Computed elastic constant C44, mean nearest-neighbour distance and elastic constant C13 for crystals of space group P4/mmm

Below, 8 crystals of space group P4/mmm are listed together with their elastic constant C44, mean nearest-neighbour distance and elastic constant C13. All values were computed in SevenNet with SevenNet-0.

```
crystal     C44 (GPa)  mean nearest-neighbour distance (Å)  C13 (GPa)
ZrVN2            44.2                                2.181      177.2
Mg6InSn           5.3                                3.171       31.4
LiBi              8.0                                3.181       20.5
Ca2VCoO6         60.6                                2.013       99.3
MnCoNi6          86.0                                2.489      156.4
PrLuSn6          13.8                                3.303       51.3
BaSrTiNbO6       70.5                                2.174       98.7
MgZrAl2O6        86.9                                1.973      124.1
```

A higher elastic constant C44 is, for most entries, accompanied by a smaller mean nearest-neighbour distance. MnCoNi6 and Ca2VCoO6 run counter to this tendency. With 86.0 GPa, MnCoNi6 has a higher elastic constant C44 than Ca2VCoO6 with 60.6 GPa, but a larger mean nearest-neighbour distance: 2.489 Å compared with 2.013 Å. The largest mean nearest-neighbour distance in the table belongs to PrLuSn6 (3.303 Å), the smallest mean nearest-neighbour distance to MgZrAl2O6 (1.973 Å).